This table holds density of states near the Fermi level and substitution energy of 17 point defects in crystals that contain carbon, all worked out by calculation in the unnamed code with r2SCAN.

```
crystal    crystal structure                      defect  DOS within 0.4 eV of the Fermi level (states/eV per atom)  substitution energy (eV)
Hf8CN4                  R-3m   S-doped, cell of 26 atoms                                                        0.4                     2.084
Si2GeC                  P3m1   N-doped, cell of 36 atoms                                                        0.2                     0.198
ThNi2B2C              I4/mmm  Co-doped, cell of 30 atoms                                                        0.5                     0.272
Hf2CO                   R-3m  Ta-doped, cell of 28 atoms                                                        0.3                     1.428
ZrTa2C3                P-3m1  Sc-doped, cell of 24 atoms                                                        0.3                    −0.115
NbSi3C4                 P3m1   N-doped, cell of 32 atoms                                                        0.2                    −2.224
TaNb3C3                  R3m  Zr-doped, cell of 28 atoms                                                        0.4                    −0.102
Si6GeC5                 Pmm2  Ga-doped, cell of 48 atoms                                                        0.1                     0.323
NbW2Mo2C5               P3m1  Fe-doped, cell of 40 atoms                                                        0.3                     2.143
TiTaCN                   R3m   F-doped, cell of 28 atoms                                                        0.4                    −1.177
Nb2CN                   Imm2   S-doped, cell of 32 atoms                                                        0.5                     0.934
GeSn2C                    Cm  Ga-doped, cell of 36 atoms                                                        0.1                    −0.677
ZrTa5C6                P-3m1   N-doped, cell of 48 atoms                                                        0.3                    −0.736
TiTaNb2C4               P2/m  Hf-doped, cell of 32 atoms                                                        0.3                    −0.630
B13C2                   R-3m   N-doped, cell of 60 atoms                                                        0.2                     0.290
Zr6CN3                    R3   O-doped, cell of 40 atoms                                                        0.5                    −2.077
Si4GeC3                   Pm  Ga-doped, cell of 32 atoms                                                        0.1                    −0.873
```

There is no clear relation between the density of states near the Fermi level and the substitution energy in this table. Mean substitution energy: −0.976 eV for the 3 crystals that contain zirconium, 0.142 eV for the rest. Fe-doped NbW2Mo2C5 has the highest substitution energy in the table, at 2.143 eV, and N-doped NbSi3C4 the lowest, at −2.224 eV. Defect energies here are for neutral defects, with atoms exchanged with the pure elements.